Calculated electron affinity and band gap of films with (11-20) faces that contain chlorine

Here the calculated electron affinity and band gap are shown for 10 films with (11-20) faces that contain chlorine. The values come from PBEsol calculations carried out in GPAW.

| crystal | crystal structure | film | electron affinity (eV) | band gap (eV) |
|---|---|---|---|---|
| Cd2PCl(11-20) | R3m | 8.6 Å | 4.383 | 1.009 |
| CsNiCl3(11-20) | P6_3/mmc | 14.2 Å | 4.687 | 0.606 |
| Cd2AsCl(11-20) | P3m1 | 8.8 Å | 4.512 | 0.681 |
| RbKCl2(11-20) | R-3m | 9.0 Å | 1.392 | 4.374 |
| Cd4BiPCl2(11-20) | – | 9 Å, Bi at the surface | 4.104 | 0.664 |
| SrClF(11-20) | P6_3/mmc | 4.1 Å | 1.946 | 5.648 |
| Cu2AsCl(11-20) | P3m1 | 5.0 Å | 4.640 | 0.257 |
| Li4PCl(11-20) | R-3m | 6.3 Å | 2.813 | 1.196 |
| CsBiClF5(11-20) | – | 8 Å, Cl at the surface | 5.943 | 2.450 |
| Li2BrCl(11-20) | P3m1 | 12.0 Å | 2.006 | 5.172 |

In this table, a larger electron affinity mostly goes along with a smaller band gap. One exception is CsBiClF5(11-20) compared with Cd4BiPCl2(11-20): its electron affinity is larger, 5.943 eV against 4.104 eV, but its band gap of 2.450 eV is larger than the 0.664 eV of Cd4BiPCl2(11-20). The two ends of the electron affinity column are CsBiClF5(11-20), whose value of 5.943 eV is the largest, and RbKCl2(11-20), whose value of 1.392 eV is the smallest.